Crystals that contain chlorine: minimum direct gap, mean nearest-neighbour distance and maximum zone-centre phonon frequency without LO shift

We run SIESTA 5.4.2 with PBEsol on 11 crystals that contain chlorine and report their calculated minimum direct gap, mean nearest-neighbour distance and maximum zone-centre phonon frequency without LO shift in the table.

| crystal | structure | minimum direct gap (eV) | mean nearest-neighbour distance (Å) | max. phonon at Γ, no LO shift (cm⁻¹) |
|---|---|---|---|---|
| Sc3C2Cl | P-3m1 | 0.38 | 2.3341 | 619.29 |
| LaClO | P4/nmm | 4.07 | 2.6117 | 473.15 |
| Rb2TiBr2Cl4 | Imm2 | 1.41 | 2.6322 | 340.59 |
| CaClF | P4/nmm | 5.72 | 2.5381 | 338.24 |
| Cs3As2Cl9 | P-3m1 | 2.27 | 2.6893 | 325.61 |
| SrClF | P4/nmm | 6.15 | 2.6702 | 311.23 |
| Li2AgCl3 | Immm | 3.63 | 2.5618 | 299.28 |
| PbClF | P4/nmm | 3.33 | 2.6985 | 294.44 |
| BaClF | P4/nmm | 5.73 | 2.8080 | 289.04 |
| CsCuICl | P4/mmm | 0.70 | 2.9582 | 278.05 |
| NaCl | rock salt | 5.08 | 2.8102 | 180.14 |

Where the mean nearest-neighbour distance is larger, the maximum zone-centre phonon frequency without LO shift is usually lower. LaClO and CaClF run against this tendency: LaClO has the larger mean nearest-neighbour distance of the two (2.6117 Å against 2.5381 Å), yet its maximum zone-centre phonon frequency without LO shift, 473.15 cm⁻¹, is higher than that of CaClF, 338.24 cm⁻¹. The comparison of Rb2TiBr2Cl4 with Li2AgCl3 gives a further exception. With 2.6322 Å against 2.5618 Å, Rb2TiBr2Cl4 has the larger mean nearest-neighbour distance, while its maximum zone-centre phonon frequency without LO shift of 340.59 cm⁻¹ is higher than the 299.28 cm⁻¹ of Li2AgCl3.